Density of states near the Fermi level, formation energy and Fermi velocity of crystals with the Heusler structure

We calculated the density of states near the Fermi level, formation energy and Fermi velocity of 8 crystals with the Heusler structure with PBE in Quantum ESPRESSO 7.5, and the results are listed below. Keep in mind that the mean atomic mass column is taken from the formula, not from the calculations.

\begin{tabular}{lrrrr}
\hline
crystal & DOS within 0.2 eV of the Fermi level (states/eV per atom) & formation energy (eV/atom) & mean atomic mass (u) & mean Fermi velocity (×10⁵ m/s) \\
\hline
Zr2HfIn & 1.46 & -0.0476 & 119 & 2.3 \\
FeCo2Pt & 1.43 & 0.0092 & 92 & 2.4 \\
Zr2HfGa & 1.31 & -0.1041 & 108 & 2.6 \\
Mn2FeSi & 0.83 & -0.2522 & 48 & 2.1 \\
LiTiPt2 & 0.68 & -0.8204 & 111 & 5.3 \\
MnAlGa2 & 0.56 & 0.1474 & 55 & 6.5 \\
Zr2MnAl & 0.48 & -0.1918 & 66 & 2.6 \\
LiIn2Pt & 0.25 & -0.4968 & 108 & 10.7 \\
\hline
\end{tabular}

A higher density of states near the Fermi level mostly goes with a lower Fermi velocity in this table, although the trend is not strict. Not every crystal fits, though. FeCo2Pt has a higher density of states near the Fermi level than Mn2FeSi (1.43 states/eV per atom against 0.83 states/eV per atom), yet a higher Fermi velocity (2.4 ×10⁵ m/s against 2.1 ×10⁵ m/s).

Looking down the density of states near the Fermi level column, the largest value belongs to Zr2HfIn (1.46 states/eV per atom) and the smallest to LiIn2Pt (0.25 states/eV per atom). Taking the 3 crystals that contain manganese on their own, their density of states near the Fermi level averages 0.62 states/eV per atom. For the remaining crystals the mean is 1.03 states/eV per atom.